# Computed minimum direct gaps of crystals that contain hafnium

For 10 crystals that contain hafnium we computed the minimum direct gaps at the PBE level in SIESTA 5.4.2. The results are given in the following table. Before these calculations, all structures were relaxed with PBEsol. The mean atomic mass needs no calculation of this kind, since the formula fixes it.

```
crystal           minimum direct gap (eV)  mean atomic mass (u)
Ba2HfTiO6 (Pmm2)                     2.72                 59.70
ZrHfGe2O8 (C222)                     2.95                 45.25
HfSi5N8 (I-4)                        3.46                 30.78
Hf3Si3N8 (P-6)                       2.33                 52.27
Li2HfF6 (P-31m)                      7.77                 34.04
Zr2HfO6 (I4/mmm)                     3.62                 50.77
Hf2TiO6 (I4/mmm)                     1.49                 55.65
ZrHf3S8 (I-42m)                      1.12                 73.60
HfSi3Ge2N8 (Pm)                      2.74                 37.15
KLaHfTiO6 (Pmm2)                     2.53                 50.04
```

There is a tendency for a larger minimum direct gap to come with a lower mean atomic mass, with some exceptions. One exception is Zr2HfO6 compared with HfSi3Ge2N8: Zr2HfO6 has the larger minimum direct gap of the two (3.62 eV against 2.74 eV), yet its mean atomic mass is higher (50.77 u against 37.15 u). Ba2HfTiO6 is another exception: its minimum direct gap is larger than that of Hf3Si3N8 (2.72 eV against 2.33 eV), yet its mean atomic mass is higher (59.70 u against 52.27 u). Of all the crystals listed, Li2HfF6 has the largest minimum direct gap at 7.77 eV, while ZrHf3S8 has the smallest at 1.12 eV.